Below are 8 crystals that contain oxygen with their band gaps. The values come from calculations with vdW-DF-cx, run in SIESTA. The structures were relaxed with r2SCAN before these calculations. The mean atomic mass is fixed by the formula. It is not an output of the calculations.

```
crystal	structure	mean atomic mass (u)	band gap (eV)
TaVO5	Cmcm	44.6	1.0
In3Cu5O4	P2	60.5	0.0
Hf2GeSnO8	Pmmm	56.4	1.8
Zr3TiO8	Pmmm	37.5	1.8
HfTi2MoO8	Pmmm	41.5	0.0
ZrHfGe2O8	P422	45.2	3.6
HfSiO4	P2	45.1	4.8
Al2CoO4	spinel	25.3	0.7
```

The mean atomic mass and the band gap show no clear relation here. TaVO5 and ZrHfGe2O8 have nearly the same mean atomic mass, 44.6 u and 45.2 u. Their band gap differs clearly, 1.0 eV against 3.6 eV.